For 7 films with (0001) faces, the mean nearest-neighbour distance, work function and surface energy were calculated with the unnamed plane-wave code at the LDA level and are given in the table.

```
crystal         crystal structure    film  mean nearest-neighbour distance (Å)  work function (eV)  surface energy (J/m²)
Ru3Mo(0001)              P6_3/mmc   6.4 Å                               2.5713                5.19                  3.035
Co(0001)                      hcp  13.9 Å                               2.3814                5.41                  2.773
Te(0001)                   P3_121  10.0 Å                               2.7928                4.59                  0.552
InMo3Se3(0001)             P6_3/m   6.7 Å                               2.6127                4.55                  1.163
Ti2O3(0001)                  R-3c   9.2 Å                               1.9084                3.43                  2.107
MoSn2(0001)                P6_222   7.4 Å                               2.7743                4.45                  1.373
Ag(0001)                 P6_3/mmc   7.1 Å                               2.8159                4.84                  1.131
```

The mean nearest-neighbour distance ranges from 1.9084 Å for Ti2O3(0001) to 2.8159 Å for Ag(0001). A higher surface energy usually goes together with a smaller mean nearest-neighbour distance in this table. The trend is broken by Ru3Mo(0001) and Ti2O3(0001). With 3.035 J/m², Ru3Mo(0001) has a higher surface energy than Ti2O3(0001) with 2.107 J/m², but the mean nearest-neighbour distance of Ru3Mo(0001) (2.5713 Å) is larger than that of Ti2O3(0001) (1.9084 Å).